Using PBEsol as implemented in VASP, we computed the density and net spin moment per atom of 18 crystals that contain rhodium. The table below summarizes these values.

<table>
<tr><th>crystal</th><th>structure</th><th>density (g/cm³)</th><th>net moment per atom (μB)</th></tr>
<tr><td>Sr3Rh2O7</td><td>I4/mmm</td><td>6.3</td><td>0.16</td></tr>
<tr><td>MnRh2O4</td><td>spinel</td><td>6.9</td><td>0.00</td></tr>
<tr><td>Li4TaRh3O8</td><td>R-3m</td><td>7.0</td><td>0.12</td></tr>
<tr><td>Nd2FeRhO6</td><td>P4/mmm</td><td>7.9</td><td>0.98</td></tr>
<tr><td>Al3CoRh4</td><td>P3m1</td><td>8.6</td><td>0.12</td></tr>
<tr><td>SmIn5Rh</td><td>P4/mmm</td><td>8.6</td><td>0.82</td></tr>
<tr><td>TiMnRh2</td><td>Heusler</td><td>9.2</td><td>1.20</td></tr>
<tr><td>Fe3Rh</td><td>Fm-3m</td><td>9.2</td><td>2.26</td></tr>
<tr><td>MnNiRhGe</td><td>F-43m</td><td>9.5</td><td>1.02</td></tr>
<tr><td>MnInNiRh</td><td>Pmmm</td><td>9.7</td><td>1.14</td></tr>
<tr><td>CrFeRh4Ge2</td><td>R-3m</td><td>10.3</td><td>0.96</td></tr>
<tr><td>Co7Rh3Ru2</td><td>P321</td><td>11.0</td><td>0.71</td></tr>
<tr><td>Ni2RhRu</td><td>P3m1</td><td>11.0</td><td>0.07</td></tr>
<tr><td>CoRh</td><td>P2/m</td><td>11.1</td><td>0.97</td></tr>
<tr><td>Rh3Ru5</td><td>Im-3m</td><td>12.2</td><td>0.28</td></tr>
<tr><td>ZnNiAuRh</td><td>F-43m</td><td>13.1</td><td>0.16</td></tr>
<tr><td>AuRh</td><td>P4/mmm</td><td>16.4</td><td>0.11</td></tr>
<tr><td>NiPt2Rh</td><td>P3m1</td><td>16.6</td><td>0.47</td></tr>
</table>

Sorting the crystals by density brings no visible order to their net spin moment per atom. Whether all of these crystals can be made is not something these calculations reveal, and some of them have so far existed only on paper.